Using HSE06 in VASP, we calculated the band gaps of 13 crystals that contain oxygen, and the results are collected in the table below. The structures used here come from an earlier relaxation with PBEsol, a different method from the one used for the values. The mean atomic mass in the table is not a calculated result, but follows directly from each formula. It is worth remembering that such calculations say nothing about whether every one of these crystals can be synthesised. Some are known only as predictions.

\begin{tabular}{lrr}
\hline
crystal & mean atomic mass (u) & band gap (eV) \\
\hline
TaCuO3 (R-3c) & 58 & 2.01 \\
Na2AlGaO4 (P-3m1) & 26 & 2.75 \\
GaFeBi2O6 (R3) & 64 & 3.19 \\
GaInO3 (P6\_3/mmc) & 47 & 3.24 \\
Li2WSnO6 (P4/m) & 41 & 3.41 \\
Sr3VMnO8 (R3m) & 38 & 3.44 \\
MgTiO3 (R32) & 24 & 4.35 \\
Sr2LaNbO6 (I4/m) & 50 & 4.57 \\
LiSbO3 (R-3) & 35 & 4.69 \\
ZrGeO4 (I-4m2) & 38 & 4.80 \\
Mg3ZnO4 (Cmmm) & 25 & 5.22 \\
Mg2SiGeO6 (R3) & 25 & 6.53 \\
BeO (zinc blende) & 13 & 8.66 \\
\hline
\end{tabular}

No crystal in the table has a band gap above that of BeO, which comes to 8.66 eV, and none falls below that of TaCuO3, at 2.01 eV. As a loose trend, the mean atomic mass is lower in those crystals whose band gap is larger. One pair that breaks the pattern is Sr2LaNbO6 and Na2AlGaO4. Although Sr2LaNbO6 has a larger band gap (4.57 eV, compared with 2.75 eV for Na2AlGaO4), its mean atomic mass is higher (50 u, compared with 26 u). The 3 crystals that contain gallium have a mean band gap of 3.06 eV, against 4.77 eV for the rest.